Point defects in crystals that contain oxygen: maximum gap near the Fermi level and maximum atomic spin moment

This table holds 6 point defects in crystals that contain oxygen. For each one it gives the maximum gap near the Fermi level and maximum atomic spin moment, as calculated with PBEsol+D3 in GPAW 26.7.0. The crystal structures were relaxed beforehand with PBEsol.

| crystal | crystal structure | defect | max. gap near the Fermi level (eV) | max. spin moment of an atom (μB) |
|---|---|---|---|---|
| Si3GeO8 | P-4 | Ga-doped, cell of 24 atoms | 4.266 | 0.3 |
| BaSb2O6 | P-31m | Sb vacancy, cell of 26 atoms | 2.284 | 0.4 |
| CsIO3 | R3m | 25% Si, −1.6% biaxial strain in the (0001) plane | 3.273 | 0.1 |
| ZnGa2O4 | spinel | Zn vacancy, cell of 27 atoms | 2.396 | 0.3 |
| SiGeO4 | C222_1 | Si vacancy, cell of 23 atoms | 2.274 | 0.6 |
| SiO2 | P4_32_12 | Sb-doped, cell of 24 atoms | 3.221 | 0.2 |

In most cases, a crystal with a larger maximum gap near the Fermi level has a smaller maximum atomic spin moment. This is a tendency, not a law. Compare Ga-doped Si3GeO8 and Sb-doped SiO2: maximum gap near the Fermi level 4.266 eV and 3.221 eV, maximum atomic spin moment 0.3 μB and 0.2 μB. Here the crystal with the larger maximum gap near the Fermi level has the larger maximum atomic spin moment, against the trend. Of all crystals here, the Si vacancy in SiGeO4 has the largest maximum atomic spin moment. Its value is 0.6 μB. The smallest maximum atomic spin moment belongs to CsIO3 with 25% Si, with 0.1 μB.